# Calculated band gaps of crystals with the wurtzite structure

We calculated the band gaps of 6 crystals with the wurtzite structure with PBEsol in Elk 10.4.9, and the table summarizes the results. We took the structures as relaxed with PBE and did not relax them again. Keep in mind that the mean atomic mass is taken from the formula and is not an outcome of the calculations.

```
crystal	mean atomic mass (u)	band gap (eV)
SiC	20.0	2.15
ZnS	48.7	1.94
SnC	65.4	0.77
InP	72.9	0.40
AlSb	74.4	0.90
GaSb	95.7	0.00
```

The band gap is largest for SiC (2.15 eV) and smallest for GaSb (0.00 eV). Crystals with a higher mean atomic mass mostly have a smaller band gap, though this is a tendency and not a strict rule. AlSb and SnC go against this trend. AlSb has the higher mean atomic mass of the two (74.4 u against 65.4 u), yet its band gap (0.90 eV) is larger than that of SnC (0.77 eV).